Crystals of space group P4/mmm that contain sulfur compared by volume per atom and density

The table lists the volume per atom and density of 19 crystals of space group P4/mmm that contain sulfur, calculated with PBE in VASP. The mean atomic mass is not a result of the calculations. It follows directly from the chemical formula.

| crystal | volume per atom (Å³) | mean atomic mass (u) | density (g/cm³) |
|---|---|---|---|
| ScGaS | 23.83 | 48.91 | 3.408 |
| MgCd2SeS2 | 25.03 | 65.37 | 4.337 |
| SbTeS | 29.77 | 93.81 | 5.232 |
| MgCdS | 31.01 | 56.26 | 3.012 |
| Ga4SeS | 26.26 | 64.99 | 4.109 |
| Tl2S3 | 33.69 | 100.99 | 4.978 |
| Sb3S2 | 31.67 | 85.88 | 4.503 |
| Sb2S | 27.05 | 91.86 | 5.639 |
| Rb2Si2S | 43.50 | 51.83 | 1.979 |
| LaAgS2 | 23.92 | 77.72 | 5.396 |
| EuS3 | 19.46 | 62.04 | 5.294 |
| SnS3 | 18.76 | 53.72 | 4.755 |
| Sc2SO | 14.82 | 34.49 | 3.865 |
| TlAgS2 | 23.06 | 94.09 | 6.776 |
| Hf3SnS4 | 18.41 | 97.80 | 8.822 |
| Ge2Bi2S | 31.76 | 119.06 | 6.225 |
| Sc4SiS2 | 20.45 | 38.86 | 3.156 |
| ZrTaS3 | 21.01 | 73.67 | 5.823 |
| GaHgS | 24.19 | 100.79 | 6.919 |

Hf3SnS4 has the highest density (8.822 g/cm³) and Rb2Si2S the lowest (1.979 g/cm³). For most crystals in the table, a higher density corresponds to a higher mean atomic mass.

The trend is broken by ZrTaS3 and Tl2S3. With 5.823 g/cm³, ZrTaS3 has a higher density than Tl2S3 with 4.978 g/cm³, but the mean atomic mass of ZrTaS3 (73.67 u) is lower than that of Tl2S3 (100.99 u). Although the atoms of Tl2S3 are heavier on average, Tl2S3 is less dense than ZrTaS3. This is because its volume per atom, 33.69 Å³, is larger than that of ZrTaS3, 21.01 Å³, by a greater factor. The mean density is 3.476 g/cm³ for the 3 crystals that contain scandium and 5.237 g/cm³ for all other crystals in the table.